### Calculated substitution energy, density of states near the Fermi level and distance to the site's neighbours of point defects in crystals that contain tantalum

For 13 point defects in crystals that contain tantalum, the substitution energy, density of states near the Fermi level and distance to the site's neighbours given in the table were obtained from r2SCAN calculations performed with the unnamed code.

\begin{tabular}{lrrrrr}
\hline
crystal & crystal structure & defect & substitution energy (eV) & DOS within 0.4 eV of the Fermi level (states/eV per atom) & mean distance to neighbours (Å) \\
\hline
TaW2Mo2N5 & P-6m2 & V-doped, cell of 40 atoms & -2.807 & 0.48 & 2.1484 \\
TaMoN2 & P-6 & V-doped, cell of 36 atoms & -1.973 & 0.49 & 2.1047 \\
TiTaNb2N4 & P3m1 & Zr-doped, cell of 32 atoms & -0.905 & 0.31 & 2.2426 \\
Ta2WMoP4 & Amm2 & O-doped, cell of 24 atoms & -0.117 & 0.37 & 2.4586 \\
TiTa3C3 & R3m & Nb-doped, cell of 28 atoms & 0.049 & 0.38 & 2.2542 \\
Ti3Ta3Al2C4 & P3m1 & Hf-doped, cell of 48 atoms & 0.202 & 0.33 & 2.1921 \\
Ta2W2CN3 & P3m1 & O-doped, cell of 32 atoms & 0.319 & 0.23 & 2.2576 \\
Ta3Nb2VC3 & P3m1 & Sc-doped, cell of 36 atoms & 0.504 & 0.40 & 2.2601 \\
TiTaSi4 & F222 & Ni-doped, cell of 36 atoms & 0.688 & 0.32 & 2.7888 \\
TaSn2Se3S3 & – & Te-doped, sheet, cell of 27 atoms & 0.785 & 0.23 & 2.9072 \\
Ta2Si & Ibam & Ga-doped, −1\% biaxial strain in the (100) plane, cell of 24 atoms & 0.973 & 0.52 & 2.6166 \\
Ta2GaC & P6\_3/mmc & Si-doped, cell of 32 atoms & 4.076 & 0.38 & 2.3457 \\
TaNb5N6 & Cm & Sn-doped, cell of 36 atoms & 5.501 & 0.23 & 2.3696 \\
\hline
\end{tabular}

A higher substitution energy is mostly found in crystals whose distance to the site's neighbours is also larger. This trend does not hold for every pair, however. Of O-doped Ta2WMoP4 and O-doped Ta2W2CN3, O-doped Ta2WMoP4 has the larger distance to the site's neighbours (2.4586 Å against 2.2576 Å), yet its substitution energy (−0.117 eV) is lower than that of O-doped Ta2W2CN3 (0.319 eV). Defect energies are for neutral defects and for atoms exchanged with the pure elements.